## Crystals that contain arsenic: computed effective hole mass, effective electron mass and band gap

Using PySCF at the revPBE level, we obtain the effective hole mass, effective electron mass and band gap of 6 crystals that contain arsenic, listed in the table. A relaxation with PBEsol precedes these calculations and fixes the structures.

| crystal | structure | hole mass (mₑ) | electron mass (mₑ) | band gap (eV) |
|---|---|---|---|---|
| K10Au2As3P | P3m1 | 2.3 | 0.264 | 0.6 |
| K5AuAsP | P6_3mc | 2.3 | 0.274 | 0.7 |
| BAs | zinc blende | 0.2 | 0.295 | 1.3 |
| Al3Ga3AsP5 | P3m1 | 0.3 | 0.325 | 1.4 |
| Al3As2P | P3m1 | 0.3 | 0.354 | 1.6 |
| AlAs | zinc blende | 0.2 | 0.318 | 1.6 |

Among the crystals, Al3As2P reaches the largest effective electron mass with 0.354 mₑ, while K10Au2As3P shows the smallest effective electron mass with 0.264 mₑ. Sorting by effective electron mass, we find that the band gap mostly rises along with it. Al3Ga3AsP5 departs from this tendency. Its effective electron mass is larger than that of AlAs (0.325 mₑ against 0.318 mₑ), but its band gap is smaller (1.4 eV against 1.6 eV).